Using the unnamed code at the PBEsol level, we calculated the minimum optical phonon frequency, elastic constant C33 and elastic constant C11 of 13 crystals that contain zinc. The results are tabulated below.

```
crystal,structure,min. optical phonon at Γ (cm⁻¹),C33 (GPa),C11 (GPa)
Zn2AlInO5,P6_3/mmc,38.36,288,242.76
ZnSnO3,R-3,113.11,213,293.61
Zr6ZnSb2,P-62m,98.46,166,211.54
Zn3CdO4,P-4m2,63.24,161,192.40
ZnIn2Ni,P-3m1,100.87,153,107.48
Sc2Zn4FeGe2,I4/mmm,73.72,145,153.92
MgZn5Se2S4,P3m1,31.34,128,110.67
Zn4CdSe2S3,R3m,33.52,128,105.79
Zn3Hg2SeS4,R3m,20.63,125,94.58
Zn4Te2SeS,P3m1,34.62,111,94.30
Zn3Te2Se,P3m1,27.45,100,92.77
ZrZnCu2Se4,I-4,49.21,87,81.70
NaZnP,P6_3mc,24.70,56,129.55
```

The elastic constant C33 and the elastic constant C11 broadly move together: crystals with a higher elastic constant C33 mostly show a higher elastic constant C11. The tendency does not hold for Zn3Hg2SeS4 and NaZnP. The elastic constant C33 is 125 GPa for Zn3Hg2SeS4 and 56 GPa for NaZnP, while the elastic constant C11 is 94.58 GPa and 129.55 GPa respectively, so the elastic constant C11 of Zn3Hg2SeS4 is lower.

It should be borne in mind that calculations of this kind leave open whether each crystal can be made, as some exist only on paper.